The table lists the density of states near the Fermi level and formation energy of 14 crystals that contain nitrogen, calculated with PBE in CP2K. The mean atomic mass is not a calculated result. It follows from the formula.

| crystal | DOS within 0.2 eV of the Fermi level (states/eV per atom) | formation energy (eV/atom) | mean atomic mass (u) |
|---|---|---|---|
| TiNbW3N5 (P3m1) | 0.46 | −0.66 | 76.23 |
| ZrHf3C2N2 (P4mm) | 0.20 | −1.50 | 84.84 |
| ZrWN2 (P4/mmm) | 0.53 | −0.82 | 75.77 |
| Hf3MoC2N2 (P4mm) | 0.41 | −1.09 | 85.43 |
| GaInSbN3 (I4mm) | 0.23 | 0.52 | 58.05 |
| Hf3CrC2N2 (P4mm) | 0.23 | −1.18 | 79.94 |
| Ta3W3N4 (P4mm) | 0.28 | −0.74 | 115.04 |
| TaNb4N5 (P-6m2) | 0.10 | −1.16 | 62.26 |
| V2N (I4_1/amd) | 0.92 | −0.91 | 38.63 |
| TaNb4CN4 (P-6m2) | 0.30 | −1.06 | 62.06 |
| Ga2PN (P3m1) | 0.08 | −0.19 | 46.11 |
| Hf2MoSiN4 (P4mm) | 0.26 | −0.94 | 67.13 |
| TaWN2 (Imm2) | 0.35 | −0.71 | 98.20 |
| HfNbWN3 (Imm2) | 0.33 | −0.99 | 82.88 |

Between the formation energy and the density of states near the Fermi level there is no clear relation in this data.